The band gap and density of crystals of two elements

For this report I calculated the band gap and density of 10 crystals of two elements, using HSE06 in VASP, and the results are gathered in the table below.

```
crystal             band gap (eV)  density (g/cm³)
AlSb (NiAs type)              0.0             5.33
PbTe (zinc blende)            1.0             5.75
InO (I4/mmm)                  1.6             5.96
MgS (NiAs type)               4.4             2.67
SiO2 (P6_322)                 7.3             2.08
Au3Sn (Fm-3m)                 0.0            15.36
TiO2 (Fd-3m)                  5.0             1.84
Y2O3 (P-3m1)                  5.8             5.58
MnSi (CsCl type)              0.0             6.65
MgSe (R3m)                    3.6             3.26
```

Au3Sn comes out with the highest density in the table, 15.36 g/cm³, whilst TiO2 has the lowest density, 1.84 g/cm³. In most cases a higher density goes with a smaller band gap. InO and AlSb are a case where the tendency fails, since InO has the higher density (5.96 g/cm³ compared with 5.33 g/cm³) but a band gap that is larger (1.6 eV compared with 0.0 eV).